Density of states near the Fermi level and work function: calculated values for films with (001) faces

For 18 films with (001) faces, the density of states near the Fermi level and work function were calculated with r2SCAN in GPAW. The results are listed in the table below. All calculations used structures previously relaxed with PBE.

| crystal | crystal structure | film | DOS within 0.2 eV of the Fermi level (states/eV per atom) | work function (eV) |
|---|---|---|---|---|
| W(001) | – | 14 Å, W at the surface | 0.730 | 4.09 |
| ZrC(001) | rock salt | 14.1 Å | 0.119 | 4.07 |
| AlCo(001) | P2_13 | 9.2 Å | 1.033 | 4.54 |
| Mo(001) | – | 8 Å, Mo at the surface | 1.366 | 3.86 |
| MoSiGe(001) | Cmcm | 11.6 Å | 0.488 | 4.22 |
| WMo6(001) | C2/m | 15.7 Å | 0.732 | 3.80 |
| PdGe(001) | Pnma | 12.7 Å | 0.418 | 4.58 |
| In(001) | I4/mmm | 13.9 Å | 0.412 | 4.11 |
| WSiGe(001) | – | 8 Å, Ge at the surface | 0.523 | 4.63 |
| Al3GaPt4(001) | – | 10 Å, Ga at the surface | 0.257 | 4.62 |
| RhGe(001) | Pnma | 13.0 Å | 0.453 | 4.57 |
| WSi2(001) | I4/mmm | 3.9 Å | 0.963 | 4.57 |
| NbC(001) | rock salt | 11.2 Å | 0.346 | 3.64 |
| Mo3Si2Ge4(001) | – | 12 Å, Si at the surface | 0.414 | 4.52 |
| PdSe2(001) | Pa-3 | 12.5 Å | 0.412 | 5.06 |
| NaHg(001) | Cmcm | 5.4 Å | 0.428 | 2.78 |
| LiHg(001) | – | 8 Å, Li at the surface | 0.483 | 3.09 |
| HfC(001) | rock salt | 20.9 Å | 0.098 | 4.15 |

Here the density of states near the Fermi level and the work function do not vary together in any recognizable way.